For 11 point defects in crystals that contain hydrogen, I calculated the defect formation energy and gap between filled and empty levels with PBEsol, using SIESTA 5.4.2. The values are collected below.

```
crystal	crystal structure	defect	defect formation energy (eV)	gap between filled and empty levels (eV)
CaH12Br2O6	P321	Br interstitial, cell of 43 atoms	0.6	0.49
AlH3	Fd-3m	H vacancy, cell of 63 atoms	1.3	0.33
Sr2MgH6	P-3m1	H vacancy, cell of 26 atoms	1.4	0.29
LiH2N	I-4	H interstitial, cell of 65 atoms	1.8	0.00
KH	rock salt	Cu interstitial, cell of 33 atoms	2.1	0.00
AlSnHN2	P-6m2	Sn-on-Al antisite, cell of 30 atoms	2.7	0.00
Ba2H3NO6	P-62m	H vacancy, cell of 23 atoms	3.1	0.42
NaAs3H2O9	P-1	H vacancy (site 2 of 2), cell of 29 atoms	3.5	0.09
Sr3CaHF7	Amm2	Ca interstitial, cell of 25 atoms	3.5	0.52
AlHO2	Pmn2_1	H interstitial, cell of 33 atoms	3.8	1.44
KH2Br3O	Pc	K vacancy, cell of 27 atoms	5.0	0.00
```

Averaged over the 3 crystals that contain aluminium, the gap between filled and empty levels is 0.59 eV. For the rest of the table the mean is 0.23 eV. The gap between filled and empty levels and the defect formation energy vary largely independently of each other in these data.